Table of minimum direct gaps, calculated with G0W0@PBEsol in VASP 6.6.1, covering 6 crystals of two elements. Structures were relaxed beforehand with HSE06. The mean atomic mass needs no calculation beyond the formula.

```
crystal  structure  minimum direct gap (eV)  mean atomic mass (u)
SiGe          P3m1                      1.3                    50
WO3         P6/mmm                      2.2                    58
SnO2        rutile                      2.7                    50
Au2S         Pn-3m                      2.8                   142
SnS2         I-42d                      3.2                    61
BaO      NiAs type                      3.8                    77
```

Most crystals with a higher mean atomic mass have a larger minimum direct gap too, but the trend is not strict. Compare WO3 with SnO2: WO3 has the higher mean atomic mass (58 u against 50 u) but the smaller minimum direct gap (2.2 eV against 2.7 eV). Range of minimum direct gap: from 1.3 eV for SiGe up to 3.8 eV for BaO.